**Calculated formation energy, volume per atom and Fermi velocity for crystals that contain titanium**

This brief covers 8 crystals that contain titanium. The formation energy, volume per atom and Fermi velocity in the table come from my PBEsol calculations in Quantum ESPRESSO.

```
crystal           formation energy (eV/atom)  volume per atom (Å³)  mean Fermi velocity (×10⁵ m/s)
Ti2CN (R-3m)                          -1.475                  9.59                            6.13
TiAlN2 (P-4m2)                        -1.314                 11.26                            3.14
TiSi2 (Immm)                          -0.504                 13.80                            5.95
TiCrC2 (R-3m)                         -0.443                  8.93                            2.91
Ti2MnCo (P4/mmm)                      -0.418                 12.57                            2.56
TiSi (CsCl type)                      -0.349                 14.59                            2.57
TiTaW2 (Cmm2)                         -0.002                 16.19                            3.64
TiCuW2 (R3m)                           0.329                 15.06                            2.89
```

On the whole, the formation energy follows the volume per atom: a larger volume per atom mostly comes with a higher formation energy. TiAlN2 and TiCrC2 do not fit the tendency. With 11.26 Å³ against 8.93 Å³, TiAlN2 has the larger volume per atom, while its formation energy of -1.314 eV/atom is lower than the -0.443 eV/atom of TiCrC2. The highest formation energy in the table belongs to TiCuW2, at 0.329 eV/atom, and the lowest to Ti2CN, at -1.475 eV/atom.